**Calculated volume per atom and density of crystals of two elements**

Below are the volume per atom and density of 7 crystals of two elements. They were calculated with PBEsol. The program was the unnamed code.

```
crystal	volume per atom (Å³)	density (g/cm³)
NbC2 (P6/mmm)	8.8	7.4
VMn (CsCl type)	11.4	7.7
Ti3C2 (R-3m)	11.8	4.7
AlCu3 (I4/mmm)	12.0	7.6
Ti3Sn (Pmmn)	17.4	6.3
ThCd3 (P6_3/mmc)	23.9	9.9
Si3Pb2 (Cm)	27.1	6.1
```

ThCd3 has the highest density in the table, at 9.9 g/cm³. Ti3C2 has the lowest, at 4.7 g/cm³. No clear link between the density and the volume per atom appears in this table. To find the density, divide the mean atomic mass by the volume per atom. If the mass is in u and the volume in Å³, the factor 1.6605 converts the result to g/cm³.